### Table of density of states near the Fermi level and work function for films with (010) faces

Listed are 18 films with (010) faces with their density of states near the Fermi level and work function, all computed at the PBE level in GPAW 26.7.0. Before these calculations, each structure was relaxed with PBEsol.

\begin{tabular}{lrrrr}
\hline
crystal & crystal structure & film & DOS within 0.2 eV of the Fermi level (states/eV per atom) & work function (eV) \\
\hline
ZrTiC2(010) & Pmmn & 9.0 Å & 0.157 & 4.125 \\
NiSi(010) & Pmmn & 11.5 Å & 0.348 & 4.888 \\
Pt4Si2GePb(010) & – & 12 Å, Pb at the surface & 0.397 & 4.072 \\
SrPb(010) & Cmcm & 12.2 Å & 0.411 & 2.283 \\
Li3ZnGa2(010) & – & 9 Å, Zn at the surface & 0.425 & 4.168 \\
TiAl2(010) & Cmmm & 18.1 Å & 0.459 & 4.257 \\
NiPtGe2(010) & P2\_1/m & 3.6 Å & 0.500 & 4.888 \\
ZrTiSi2(010) & Pmn2\_1 & 6.7 Å & 0.535 & 2.676 \\
PdIrSi2(010) & Pmn2\_1 & 10.8 Å & 0.546 & 4.917 \\
CuPtSn2(010) & Pnnm & 10.5 Å & 0.558 & 4.323 \\
TaWSi2Ge2(010) & Amm2 & 9.3 Å & 0.567 & 4.255 \\
InPt4Sb(010) & C2/m & 5.9 Å & 0.632 & 4.795 \\
W6C5(010) & C2/m & 4.6 Å & 0.675 & 4.873 \\
TiSi(010) & Cmmm & 6.2 Å & 0.726 & 3.585 \\
FeCo(010) & Cmmm & 4.0 Å & 0.871 & 3.565 \\
Fe3Co(010) & Cmmm & 7.9 Å & 0.965 & 4.107 \\
In2AuSb3(010) & Imm2 & 7.0 Å & 1.033 & 4.689 \\
Nb2WMo(010) & Cmmm & 4.5 Å & 1.081 & 4.502 \\
\hline
\end{tabular}

Across these crystals, density of states near the Fermi level and work function vary without a clear connection. The work function ranges from 2.283 eV for SrPb(010) to 4.917 eV for PdIrSi2(010).